The table lists the density, minimum direct gap and mean nearest-neighbour distance of 8 crystals that contain calcium, calculated with WC in Quantum ESPRESSO. The mean atomic masses are determined by the formulas, not by the calculations.

| crystal | density (g/cm³) | minimum direct gap (eV) | mean atomic mass (u) | mean nearest-neighbour distance (Å) |
|---|---|---|---|---|
| CaMg2Sb2 (P-3m1) | 3.974 | 1.40 | 66 | 2.916 |
| CaBe2As2 (P-3m1) | 3.978 | 1.36 | 42 | 2.438 |
| CaBe2Sb2 (P-3m1) | 4.638 | 1.03 | 60 | 2.618 |
| CsCaF3 (cubic perovskite) | 4.207 | 7.12 | 46 | 2.433 |
| Ca3SeO2 (P-3m1) | 3.773 | 1.65 | 39 | 2.522 |
| CaF2 (fluorite) | 3.251 | 7.53 | 26 | 2.348 |
| CaTe (rock salt) | 4.463 | 2.51 | 84 | 3.148 |
| CaBe2P2 (P-3m1) | 2.540 | 1.38 | 24 | 2.354 |

Crystals with a higher mean atomic mass tend to have a larger mean nearest-neighbour distance. Compare CsCaF3 (mean atomic mass 46 u, mean nearest-neighbour distance 2.433 Å) with Ca3SeO2 (mean atomic mass 39 u, mean nearest-neighbour distance 2.522 Å). The mean atomic mass is higher for CsCaF3, but the mean nearest-neighbour distance is smaller, contrary to the tendency. In the series CaBe2P2 2.354 Å, CaBe2As2 2.438 Å, CaBe2Sb2 2.618 Å, one element is replaced at each step by the next element down its group, and the mean nearest-neighbour distance increases every time. The mean nearest-neighbour distance ranges from 2.348 Å for CaF2 to 3.148 Å for CaTe.